Table of maximum zone-centre phonon frequency without LO shift, density, density of states near the Fermi level and minimum optical phonon frequency for crystals that contain lanthanum

Each row holds one of 8 crystals that contain lanthanum. The columns give the maximum zone-centre phonon frequency without LO shift, density, density of states near the Fermi level and minimum optical phonon frequency, calculated with PBE in CP2K.

| crystal | structure | max. phonon at Γ, no LO shift (cm⁻¹) | density (g/cm³) | DOS within 0.2 eV of the Fermi level (states/eV per atom) | min. optical phonon at Γ (cm⁻¹) |
|---|---|---|---|---|---|
| LaRuSi | P4/nmm | 347.05 | 6.8 | 0.71 | 97 |
| La2AlPtSn2 | Imm2 | 315.34 | 7.5 | 0.67 | -30 |
| La3InN | Pm-3m | 303.94 | 6.5 | 0.46 | 81 |
| LaAl2 | cubic Laves | 297.01 | 4.7 | 0.65 | 111 |
| LaNi2 | cubic Laves | 211.09 | 8.3 | 0.58 | 101 |
| LaPt2Sn | P4/mmm | 139.56 | 12.1 | 0.48 | -31 |
| LaAgBiSb | P4/nmm | 138.37 | 8.5 | 0.31 | 42 |
| LaHg2 | P6/mmm | 108.89 | 10.9 | 0.77 | 36 |

The minimum optical phonon frequency and the density tend to move in opposite directions. Where the minimum optical phonon frequency is higher, the density is mostly lower. LaNi2 and La3InN form an exception. The minimum optical phonon frequency of LaNi2 is 101 cm⁻¹, against 81 cm⁻¹ for La3InN. The density of LaNi2 is 8.3 g/cm³, which is higher than the 6.5 g/cm³ of La3InN. LaPt2Sn has the highest density, with 12.1 g/cm³. LaAl2 has the lowest, with 4.7 g/cm³. The phonon frequencies below follow the usual convention for imaginary modes. A negative value marks an imaginary frequency. It means the structure, in this form, is not stable.